The values of basal-plane Drude plasma energy, density and c-axis product of resistivity and mean free path in the table come from PBEsol calculations in the unnamed code on 10 crystals of space group P4/nmm.

| crystal | basal-plane Drude plasma energy (eV) | density (g/cm³) | c-axis product of resistivity and mean free path (×10⁻¹⁶ Ω m²) |
|---|---|---|---|
| NbW | 7.956 | 14.0 | 7.941 |
| LaRuC | 3.493 | 7.4 | 11.834 |
| TaRe | 5.452 | 19.1 | 13.550 |
| HfTaSi | 4.848 | 12.3 | 30.123 |
| NaCdSi | 5.325 | 4.0 | 42.680 |
| WSiGe | 2.582 | 11.1 | 33.113 |
| RuWN | 6.796 | 14.6 | 16.529 |
| NaAlGe | 2.305 | 3.2 | 473.081 |
| TiPdSi | 5.848 | 6.6 | 22.004 |
| AlAgSi | 6.113 | 5.4 | 24.159 |

Where the density is higher, the c-axis product of resistivity and mean free path is usually smaller. TaRe and NbW run against this tendency: TaRe has the higher density of the two (19.1 g/cm³ against 14.0 g/cm³), yet its c-axis product of resistivity and mean free path, 13.550 ×10⁻¹⁶ Ω m², is larger than that of NbW, 7.941 ×10⁻¹⁶ Ω m². Averaged over the 3 crystals that contain tungsten, the density comes to 13.2 g/cm³, against 8.3 g/cm³ for the rest.